# Volumes per atom of crystals that contain gallium

This table lists the volumes per atom of 7 crystals that contain gallium. The values were calculated with PBE0 in the unnamed code. The mean atomic mass follows from the formula alone. No calculation was needed for it.

| crystal | volume per atom (Å³) | mean atomic mass (u) |
|---|---|---|
| Ga3AlN4 (R3m) | 11.121 | 36.52 |
| AlGa3P4 (R3m) | 20.389 | 45.01 |
| Ga2In5P7 (R3m) | 24.098 | 66.45 |
| Ga3AlAs4 (R3m) | 22.883 | 66.98 |
| GaCuSe2 (I-42d) | 22.117 | 72.80 |
| Ga2In5As7 (R3m) | 26.799 | 88.43 |
| AlGaCuAgTe4 (I-4) | 29.103 | 97.32 |

AlGaCuAgTe4 has a volume per atom of 29.103 Å³. This is the largest volume per atom in the table. Ga3AlN4 has the smallest volume per atom, at 11.121 Å³. The columns for mean atomic mass and volume per atom show a trend. The volume per atom mostly increases as the mean atomic mass increases. Comparing GaCuSe2 and Ga2In5P7 shows an exception. The mean atomic mass is higher for GaCuSe2 (72.80 u) than for Ga2In5P7 (66.45 u). The volume per atom, however, is smaller for GaCuSe2 (22.117 Å³) than for Ga2In5P7 (24.098 Å³).